Crystals that contain tin: calculated mean nearest-neighbour distance, density and formation energy

Calculations with PET-OMAD-S in UPET have given us the mean nearest-neighbour distance, density and formation energy of 10 crystals that contain tin, which are set out in the table below. The mean atomic mass depends only on the formula, so it is not an outcome of the calculations.

```
crystal,structure,mean nearest-neighbour distance (Å),mean atomic mass (u),density (g/cm³),formation energy (eV/atom)
GeSnPb2,P3m1,2.751,151.44,7.22,0.2132
LuPtSn,P-62m,2.821,162.92,13.26,-1.0769
MoSnPbC,Pmm2,2.268,108.47,8.33,0.7631
SnPb2Se3,Cmmm,3.011,128.34,7.67,-0.4989
Si3Ge6Sn2Pb,Cm,2.484,80.39,5.33,0.1092
Si2GeSn3C6,Cm,1.964,46.42,5.78,0.4773
Si5Sn3,I-42m,2.593,62.07,5.25,0.2834
SrSnSb,R3,3.025,109.36,5.26,-0.4766
Al2Sn,P6_222,2.955,57.56,4.78,0.1509
Ge5Sn3,P3m1,2.575,89.91,5.51,0.0485
```

There is a general tendency for the mean nearest-neighbour distance to be smaller where the formation energy is higher, even if not every crystal follows it. Against this trend, GeSnPb2 combines a higher formation energy than Si3Ge6Sn2Pb (0.2132 eV/atom versus 0.1092 eV/atom) with a mean nearest-neighbour distance that is larger (2.751 Å versus 2.484 Å). A further exception appears in the comparison of SrSnSb with LuPtSn, where the higher formation energy belongs to SrSnSb (−0.4766 eV/atom as opposed to −1.0769 eV/atom) even though the mean nearest-neighbour distance of SrSnSb, 3.025 Å, is larger than that of LuPtSn, 2.821 Å.